Formation energy, volume per atom and density of crystals of space group R3: calculated values

Calculations with PBEsol in VASP were made for 11 crystals of space group R3, and the formation energy, volume per atom and density obtained from them are listed below. Unlike the other columns, the mean atomic mass was not calculated but taken from the chemical formula.

\begin{tabular}{lrrrr}
\hline
crystal & formation energy (eV/atom) & volume per atom (Å³) & mean atomic mass (u) & density (g/cm³) \\
\hline
InAu4Ge & -0.01 & 18.470 & 162.6 & 14.614 \\
AlGa7Sb2As6 & -0.16 & 22.069 & 75.5 & 5.681 \\
Cu3Au2PdSn6 & -0.21 & 19.958 & 116.9 & 9.729 \\
Ni8Si7Ge & -0.46 & 11.351 & 46.2 & 6.754 \\
RhIr3Sb4Se4 & -0.52 & 19.679 & 123.5 & 10.424 \\
Li2ZrTeO6 & -2.22 & 10.738 & 32.9 & 5.083 \\
TiAl2BiO6 & -2.51 & 10.302 & 40.7 & 6.557 \\
LiTi2BiO6 & -2.54 & 11.294 & 40.8 & 5.993 \\
MgTi2CdO6 & -2.68 & 10.801 & 32.8 & 5.050 \\
LuAl2InO6 & -2.91 & 10.121 & 44.0 & 7.215 \\
LaScAlGaO6 & -3.05 & 10.796 & 37.7 & 5.792 \\
\hline
\end{tabular}

Of all the crystals listed, InAu4Ge had the highest formation energy and LaScAlGaO6 the lowest. Crystals with a higher formation energy tended to have a larger volume per atom as well. An exception was found in InAu4Ge and Cu3Au2PdSn6. Although the formation energy was higher for InAu4Ge (-0.01 eV/atom) than for Cu3Au2PdSn6 (-0.21 eV/atom), the volume per atom of InAu4Ge was smaller: 18.470 Å³ against 19.958 Å³. Averaged over the 6 crystals that contain oxygen, the formation energy came to -2.65 eV/atom, against -0.27 eV/atom for the remaining crystals.